The table below lists the density and volume per atom of 14 crystals of space group P6/mmm, all calculated with PBE in VASP.

| crystal | density (g/cm³) | volume per atom (Å³) |
|---|---|---|
| W2I | 13.7 | 19.92 |
| Li2TaO2 | 7.7 | 9.75 |
| La2HfO2 | 7.2 | 22.44 |
| MoH3 | 7.0 | 5.91 |
| Cu3Sn2 | 6.8 | 20.80 |
| YCu2Sb3 | 6.8 | 23.71 |
| SiGe3Sn2 | 5.6 | 23.71 |
| TaSi2Ge3 | 4.5 | 27.72 |
| Ca2SnO3 | 4.2 | 16.46 |
| Ca2Ge3N | 4.0 | 21.64 |
| LiGe2P3 | 3.3 | 20.78 |
| Sc4Te | 3.1 | 33.35 |
| Al6W | 2.4 | 34.18 |
| Cs4Ti | 2.1 | 89.78 |

In most cases a larger volume per atom goes with a lower density. One exception concerns La2HfO2 and Ca2SnO3. The volume per atom is larger for La2HfO2 (22.44 Å³) than for Ca2SnO3 (16.46 Å³), while the density of La2HfO2, at 7.2 g/cm³, is higher than that of Ca2SnO3, at 4.2 g/cm³.

Because density is the mean atomic mass divided by the volume per atom, the greater density of La2HfO2 follows from its heavier atoms (97.66 u, against 41.14 u for Ca2SnO3), which outweigh its larger volume per atom. W2I comes out with the highest density in the table, 13.7 g/cm³, whilst Cs4Ti has the lowest density, 2.1 g/cm³.